Table of transverse speed of sound and Poisson's ratio for crystals that contain yttrium

Calculated values of transverse speed of sound and Poisson's ratio are given for 11 crystals that contain yttrium. All calculations were carried out in Quantum ESPRESSO at the PBEsol level.

\begin{tabular}{lrrr}
\hline
crystal & structure & transverse speed of sound (km/s) & Poisson's ratio \\
\hline
Y2MgB6 & R-3m & 5.543 & 0.174 \\
Y2ScGaN4 & R-3m & 3.833 & 0.300 \\
YScIn2N4 & R-3m & 3.736 & 0.276 \\
LaYSi2O7 & C2 & 3.206 & 0.343 \\
YNiSb & half-Heusler & 2.935 & 0.245 \\
Y2ZnS4 & spinel & 2.781 & 0.320 \\
Y4MgZnS8 & F-43m & 2.712 & 0.333 \\
YScCu2 & Heusler & 2.387 & 0.330 \\
Y3Cu2Au & P-3m1 & 2.170 & 0.311 \\
Y3AgIr2 & P-3m1 & 2.077 & 0.334 \\
YVSe4 & I4\_1/amd & 1.839 & 0.360 \\
\hline
\end{tabular}

Among the listed crystals, the Poisson's ratio of YVSe4 is highest and that of Y2MgB6 is lowest, with 0.360 and 0.174 respectively. In general, a higher transverse speed of sound goes with a lower Poisson's ratio in this table, although the relation does not hold for every pair. An exception to this tendency is LaYSi2O7: its transverse speed of sound is higher than that of Y3Cu2Au (3.206 km/s against 2.170 km/s), yet its Poisson's ratio is higher (0.343 against 0.311).